This table gives computed net spin moments per atom for 7 crystals of space group C2/m that contain sulfur. The calculations used HSE06 as implemented in VASP. Before computing these properties, we relaxed each structure with rev-vdW-DF2. The mean atomic mass column requires no calculation. The formula alone determines it.

| crystal | net moment per atom (μB) | mean atomic mass (u) |
|---|---|---|
| CrPS3 | 0.646 | 35.83 |
| FeC2S2N2 | 0.571 | 24.57 |
| FePS3 | 0.000 | 36.60 |
| MoSn2S6 | 0.222 | 58.41 |
| MnBiS3 | 0.000 | 72.02 |
| MnPS3 | 0.000 | 36.42 |
| CrPS4 | 0.500 | 35.20 |

In most cases, the crystals with a larger net spin moment per atom have a lower mean atomic mass. Compare MoSn2S6 with MnPS3. The net spin moment per atom is larger for MoSn2S6 (0.222 μB against 0.000 μB). The mean atomic mass is higher for MoSn2S6 (58.41 u against 36.42 u).